## Computed distance to the site's neighbours, substitution energy and change in volume per atom across lanthanum-doped crystals

Calculations with PBEsol in Quantum ESPRESSO 7.5 provided the distance to the site's neighbours, substitution energy and change in volume per atom of 12 lanthanum-doped crystals, which are summarized in the table below.

| crystal | crystal structure | defect | mean distance to neighbours (Å) | substitution energy (eV) | change in volume (%) |
|---|---|---|---|---|---|
| MgZnO2 | Cm | La-doped, cell of 24 atoms | 2.256 | 0.465 | 6.6 |
| MgZn2O3 | P3m1 | La-doped, cell of 36 atoms | 2.290 | 0.239 | 4.4 |
| Mg2ZrO4 | Imma | La-doped, cell of 28 atoms | 2.308 | 4.194 | 3.7 |
| ZrO2 | P4_2/nmc | La-doped, cell of 24 atoms | 2.383 | 2.901 | 4.9 |
| YNbO4 | P2_1 | La-doped, cell of 24 atoms | 2.414 | 0.637 | 1.6 |
| SrF2 | I4/mmm | La-doped, −2.25% biaxial strain in the (001) plane, cell of 24 atoms | 2.457 | 2.032 | 1.4 |
| BaH2 | Pnma | La-doped, cell of 24 atoms | 2.484 | 0.407 | -4.0 |
| Sr3Ti2O7 | I4/mmm | La-doped, cell of 48 atoms | 2.705 | -0.893 | 0.1 |
| Sr2ZrTiO6 | I4/m | La-doped, cell of 30 atoms | 2.796 | -0.346 | 0.2 |
| Na3CaYSe4 | P-43m | La-doped, cell of 36 atoms | 2.913 | -0.445 | 1.4 |
| SrPd5 | P6/mmm | La-doped, cell of 36 atoms | 3.314 | -1.308 | -0.1 |
| SrPd2As2 | I4/mmm | La-doped, cell of 25 atoms | 3.332 | -0.670 | -0.4 |

The distance to the site's neighbours and the substitution energy tend to move in opposite directions: a larger distance to the site's neighbours usually comes with a lower substitution energy. Against this trend, La-doped SrF2 has a larger distance to the site's neighbours than La-doped MgZn2O3 (2.457 Å versus 2.290 Å), and still the substitution energy of La-doped SrF2 is higher: 2.032 eV against 0.239 eV. The substitution energy ranges from -1.308 eV for La-doped SrPd5 to 4.194 eV for La-doped Mg2ZrO4. La-doped ZrO2 and La-doped YNbO4 have nearly the same distance to the site's neighbours (2.383 Å and 2.414 Å), but their substitution energy differs clearly: 2.901 eV against 0.637 eV. Among the entries, 3 contain zirconium. Their mean substitution energy is 2.250 eV, compared with 0.052 eV for the rest. The defect energies are for neutral defects, with atoms exchanged with the pure elements.